# Values of ionisation energy, minimum direct gap and electron affinity for films with (11-20) faces

The table lists 15 films with (11-20) faces together with their ionisation energy, minimum direct gap and electron affinity. All values were calculated with rSCAN in GPAW. The atomic positions and cell shapes had already been relaxed with PBEsol. The present calculations start from those structures.

| crystal | crystal structure | film | ionisation energy (eV) | minimum direct gap (eV) | electron affinity (eV) |
|---|---|---|---|---|---|
| AlP(11-20) | wurtzite | 11.6 Å | 6.11 | 2.136 | 3.973 |
| Zn3Te2S(11-20) | P3m1 | 4.1 Å | 5.87 | 3.006 | 2.864 |
| GaP(11-20) | wurtzite | 9.6 Å | 5.79 | 2.176 | 3.914 |
| AlGa2AsP2(11-20) | P3m1 | 7.8 Å | 5.69 | 1.769 | 4.234 |
| GaInP2(11-20) | R3m | 8.0 Å | 5.62 | 1.971 | 4.041 |
| CuCl(11-20) | wurtzite | 9.3 Å | 5.41 | 1.651 | 3.758 |
| BeGeAs2(11-20) | P3m1 | 9.5 Å | 5.36 | 0.846 | 4.752 |
| CdSnAs2(11-20) | R-3m | 4.0 Å | 5.33 | 1.637 | 3.972 |
| Ge3Sn(11-20) | P3m1 | 6.2 Å, H-capped | 5.20 | 2.237 | 3.167 |
| ZnSiCS(11-20) | – | 8 Å, S at the surface | 5.00 | 1.158 | 3.994 |
| Si2Ge(11-20) | P3m1 | 5.9 Å, H-capped | 4.96 | 1.741 | 3.224 |
| GeTe(11-20) | R3m | 10.4 Å | 4.88 | 0.746 | 4.240 |
| Ge(11-20) | P6_3/mmc | 10.0 Å, H-capped | 4.70 | 1.544 | 3.368 |
| CuH(11-20) | wurtzite | 7.1 Å | 4.67 | 1.022 | 3.688 |
| VInC2(11-20) | R3m | 10.2 Å | 4.28 | 0.590 | 3.863 |

Of all the crystals here, Zn3Te2S(11-20) has the largest minimum direct gap, with 3.006 eV. The smallest minimum direct gap is found for VInC2(11-20), with 0.590 eV. Compare the columns for minimum direct gap and ionisation energy. Where the minimum direct gap is larger, the ionisation energy is mostly higher too. Not every pair fits. Compare Ge3Sn(11-20) (minimum direct gap 2.237 eV, ionisation energy 5.20 eV) with AlGa2AsP2(11-20) (minimum direct gap 1.769 eV, ionisation energy 5.69 eV). The minimum direct gap is larger for Ge3Sn(11-20), and yet the ionisation energy is lower. Si2Ge(11-20) and BeGeAs2(11-20) also go against the tendency. With 1.741 eV, the minimum direct gap of Si2Ge(11-20) is larger than the 0.846 eV of BeGeAs2(11-20). Its ionisation energy, however, is lower, at 4.96 eV compared with 5.36 eV.